Overview of maximum atomic spin moment, degree of spin polarisation near the Fermi level and density of states near the Fermi level for crystals that contain hydrogen

For 8 crystals that contain hydrogen, the table lists maximum atomic spin moment, degree of spin polarisation near the Fermi level and density of states near the Fermi level. These are calculated values, obtained with PBE in CP2K 2026.2. I worked out the mean atomic mass from each formula, so it isn't a product of the calculations.

| crystal | max. spin moment of an atom (μB) | degree of spin polarisation (%) | DOS within 0.2 eV of the Fermi level (states/eV per atom) | mean atomic mass (u) |
|---|---|---|---|---|
| Ni2H (R-3m) | 0.241 | 59.64 | 1.2 | 39.46 |
| ZrCoH3 (Cmcm) | 0.830 | 7.99 | 0.3 | 30.64 |
| V2HF (P-4m2) | 1.191 | 24.50 | 0.7 | 30.47 |
| CoH (rock salt) | 1.302 | 58.80 | 0.6 | 29.97 |
| TaMnH (Amm2) | 1.872 | 22.61 | 0.5 | 78.97 |
| V2SnPbH2 (Pmm2) | 2.172 | 56.87 | 0.7 | 71.64 |
| Cr2HF (P-4m2) | 3.124 | 63.82 | 1.0 | 31.00 |
| Mn2HF (P-4m2) | 3.860 | 29.26 | 0.3 | 32.47 |

Cr2HF has the highest degree of spin polarisation near the Fermi level in the table, at 63.82 %, and ZrCoH3 the lowest, at 7.99 %. There is a general tendency for the degree of spin polarisation near the Fermi level to be higher where the density of states near the Fermi level is higher. The trend breaks down for V2HF and CoH. Although V2HF has the higher density of states near the Fermi level of the two (0.7 states/eV per atom and 0.6 states/eV per atom), its degree of spin polarisation near the Fermi level is lower than that of CoH (24.50 % and 58.80 %).